Listed below are 8 crystals that contain lead with their minimum direct gap and volume per atom, as obtained from HISS calculations in the unnamed plane-wave code.

```
crystal           minimum direct gap (eV)  volume per atom (Å³)
BaSrPb2O6 (Imm2)                    1.333                 14.74
SiPbP2 (I-42d)                      0.937                 22.30
MgBePb2As4 (I-4)                    0.701                 25.56
Sn2Pb3S5 (R-3m)                     0.437                 25.59
PbS (rock salt)                     0.992                 26.32
SnPb3Se4 (C2/m)                     0.545                 28.61
SnPb3Te4 (C2/m)                     0.957                 33.72
CsPbBr3 (Pnma)                      4.166                 38.53
```

Of all entries, CsPbBr3 has the largest minimum direct gap, at 4.166 eV, and Sn2Pb3S5 the smallest, at 0.437 eV. The volume per atom and the minimum direct gap appear to be unrelated for the crystals listed here.